The following table contains calculated values of the mean nearest-neighbour distance, band gap and maximum zone-centre phonon frequency without LO shift for 13 crystals of space group Imm2. The calculations were carried out in VASP 6.6.1 with PBEsol.

```
crystal      mean nearest-neighbour distance (Å)  band gap (eV)  max. phonon at Γ, no LO shift (cm⁻¹)
AuSi2P3                                   2.2606            0.0                                513.92
CdHg2S3                                   2.5347            0.0                                286.04
Zn5Te2Se3                                 2.4752            0.8                                227.65
AlGaIn3P5                                 2.4436            1.1                                418.56
SnPb2Te2Se                                3.0811            0.0                                116.34
Al3AsP2                                   2.3818            1.3                                431.36
CuSi2P3                                   2.2299            0.0                                516.34
GaIn2Sb2P                                 2.6254            0.0                                286.81
AlIn2AsN2                                 2.0747            0.0                                661.91
Al2Ga3As2P3                               2.3855            1.3                                434.56
CsTlP2S6                                  2.2923            1.6                                625.40
Cu2GeSe3                                  2.3743            0.0                                264.39
AgSi2P3                                   2.2614            0.0                                517.30
```

The lowest maximum zone-centre phonon frequency without LO shift is obtained for SnPb2Te2Se, with 116.34 cm⁻¹, and the highest for AlIn2AsN2, with 661.91 cm⁻¹. A larger mean nearest-neighbour distance tends to go with a lower maximum zone-centre phonon frequency without LO shift in this table. This does not hold for AlGaIn3P5 and Cu2GeSe3. The mean nearest-neighbour distance of AlGaIn3P5 is larger (2.4436 Å against 2.3743 Å), but its maximum zone-centre phonon frequency without LO shift is higher (418.56 cm⁻¹ against 264.39 cm⁻¹). Another deviation is observed for GaIn2Sb2P relative to Zn5Te2Se3. The mean nearest-neighbour distance of GaIn2Sb2P is larger (2.6254 Å versus 2.4752 Å), whereas the maximum zone-centre phonon frequency without LO shift of GaIn2Sb2P, at 286.81 cm⁻¹, is higher than that of Zn5Te2Se3, at 227.65 cm⁻¹. The mean maximum zone-centre phonon frequency without LO shift is 202.79 cm⁻¹ among the 3 crystals that contain selenium and 469.22 cm⁻¹ among those that do not.